# Crystals that contain hafnium and their minimum direct gap and effective electron mass

The table lists 13 crystals that contain hafnium. For each, it gives the minimum direct gap and effective electron mass. All values were calculated with HSE06 in VASP.

```
crystal        structure  minimum direct gap (eV)  electron mass (mₑ)
La2MgHfO6            R-3                     6.45                 1.5
HfO2              Pca2_1                     6.27                 1.7
HfO2              P2_1/c                     5.73                 1.3
SrHfO3            I4/mcm                     5.70                 0.6
Ca2HfO4           I4/mmm                     5.47                 0.5
Ba3Zr2HfO9         P-3m1                     5.10                 0.5
Sr2HfTiO6           I4/m                     4.29                 0.7
ZrHf2TiO8           C2/m                     4.18                 1.1
HfZnN2              R-3m                     3.84                 0.5
HfSiS4          I4_1/amd                     2.92                 0.4
HfS2            P4_2/nmc                     1.56                 0.4
HfSe2           P4_2/nmc                     0.90                 0.4
HfIrAs      half-Heusler                     0.38                 0.1
```

The top value of the effective electron mass belongs to HfO2 (Pca2_1): 1.7 mₑ. The bottom value belongs to HfIrAs: 0.1 mₑ. A larger effective electron mass mostly goes with a larger minimum direct gap. The link is not strict.

Not every pair fits. ZrHf2TiO8 has the larger effective electron mass, 1.1 mₑ compared with 0.5 mₑ for Ca2HfO4. Its minimum direct gap, 4.18 eV, is smaller than the 5.47 eV of Ca2HfO4. Averages help here. The 8 crystals that contain oxygen reach a mean effective electron mass of 1.0 mₑ. The rest give a mean of 0.4 mₑ.